Films with (100) faces compared by ionisation energy, band gap and electron affinity

Here 9 films with (100) faces are set side by side by their ionisation energy, band gap and electron affinity. Every value was computed with PBE using SIESTA. The geometry of each crystal came from an earlier relaxation with PBEsol, a method other than the one used for the values here.

```
crystal,crystal structure,film,ionisation energy (eV),band gap (eV),electron affinity (eV)
TiCdCu2S4(100),I-42m,13.6 Å,6.220,0.573,5.6
SrLaGaO4(100),I4mm,3.8 Å,4.373,3.027,1.3
TiWO5(100),Pmn2_1,7.6 Å,6.700,2.062,4.6
Sr2MgB2S6(100),C2/m,9.7 Å,4.016,1.604,2.4
K2PtH4(100),I4/mmm,5.7 Å,4.545,3.114,1.4
GaInS2(100),Pmn2_1,7.6 Å,5.573,1.073,4.5
SiGeO4(100),Pmn2_1,5.6 Å,7.945,2.713,5.2
Si2Ge3Sn(100),I-4m2,"4.0 Å, H-capped",4.644,1.529,3.1
GeSnO4(100),Pmn2_1,7.7 Å,6.444,0.367,6.1
```

The band gap spans a range from 0.367 eV for GeSnO4(100) up to 3.114 eV for K2PtH4(100). In most cases, the crystals with the larger electron affinity turn out to be the ones with the smaller band gap. Not every crystal follows suit. Although SiGeO4(100) exceeds Si2Ge3Sn(100) in electron affinity, with 5.2 eV against 3.1 eV, its band gap of 2.713 eV is larger than that of Si2Ge3Sn(100), which is 1.529 eV.